**Shear modulus, bulk modulus, density and longitudinal speed of sound in crystals of space group R3m**

With PBEsol in the unnamed code, we calculate the shear modulus, bulk modulus, density and longitudinal speed of sound of 19 crystals of space group R3m and list them below.

```
crystal	shear modulus (GPa)	bulk modulus (GPa)	density (g/cm³)	longitudinal speed of sound (km/s)
CsClO3	8	15.2	3.68	2.66
HgZnTe2	18	45.1	6.96	3.14
GaCdBiTe	18	41.0	6.55	3.14
CdPb3Te2Se2	21	52.1	8.17	3.12
AlGaBi2	21	42.6	6.70	3.26
Ga4CdBi4S	22	43.6	6.89	3.25
GaCdSbSe	23	51.3	5.61	3.84
Cu3AsSeS3	25	81.1	4.92	4.82
ZnAlSbSe	28	54.8	4.71	4.41
AlGa4Sb5	31	52.1	5.30	4.19
AlGa3Sb3P	33	58.0	4.98	4.54
ZrTiPb2O6	34	133.3	8.10	4.69
Ga5SbAs3P	39	66.4	5.18	4.78
AlGa4As5	42	69.8	4.98	5.04
AlGa4P5	51	85.4	3.79	6.37
AlGaPN	59	116.0	3.88	7.07
Si3Ge	59	87.7	3.16	7.27
ZrHfN2	83	197.9	8.42	6.05
AlGa4N5	108	191.0	5.57	7.75
```

We find the highest bulk modulus for ZrHfN2, at 197.9 GPa, and the lowest bulk modulus for CsClO3, at 15.2 GPa. On the whole, the crystals with the higher bulk modulus also have the higher shear modulus. Compare Cu3AsSeS3 and AlGa3Sb3P. The bulk modulus of Cu3AsSeS3 is higher, 81.1 GPa against 58.0 GPa, but its shear modulus is lower: 25 GPa against 33 GPa. On average, the bulk modulus is 168.3 GPa for the 3 crystals that contain nitrogen and 61.2 GPa for the others. These calculations do not show which of the crystals can actually be made, and some are known only on paper.